**Results for crystals that contain oxygen: effective electron mass and formation energy**

The following table gives calculated values for 9 crystals that contain oxygen: the effective electron mass and formation energy, obtained with r2SCAN in VASP 6.6.1. Unlike the other columns, the mean atomic mass comes from the formula alone and was not calculated.

| crystal | electron mass (mₑ) | mean atomic mass (u) | formation energy (eV/atom) |
|---|---|---|---|
| LaVO4 (I4_1/amd) | 1.2 | 42.31 | -3.3333 |
| Ba2SrHf2TiO9 (Cmmm) | 1.1 | 60.74 | -3.6441 |
| TiO2 (Fd-3m) | 1.0 | 26.62 | -3.2229 |
| Ba3Ti2SnO9 (P4/mmm) | 0.7 | 51.36 | -3.1291 |
| ZnSiO3 (Amm2) | 0.4 | 28.29 | -2.4074 |
| AlAu2BiO4 (P-3m1) | 0.3 | 86.74 | -1.2015 |
| Mg2Zn3O5 (Imm2) | 0.3 | 32.47 | -2.1541 |
| Zn2SiSnO6 (P2_1/c) | 0.3 | 37.35 | -2.0023 |
| GaInO3 (R-3c) | 0.2 | 46.51 | -1.8750 |

- With 1.2 mₑ, the effective electron mass of LaVO4 is the largest in the table. The effective electron mass of GaInO3, 0.2 mₑ, is the smallest.
- The effective electron mass mostly runs against the formation energy: crystals with a higher formation energy generally show a smaller effective electron mass.
- Compare LaVO4 with Ba2SrHf2TiO9: the formation energy is higher for LaVO4 (-3.3333 eV/atom) than for Ba2SrHf2TiO9 (-3.6441 eV/atom), while the effective electron mass of LaVO4 (1.2 mₑ) is larger than that of Ba2SrHf2TiO9 (1.1 mₑ). This is an exception to the tendency.
- A mean effective electron mass of 0.9 mₑ is found for the 3 crystals that contain titanium, against 0.5 mₑ for the remaining ones.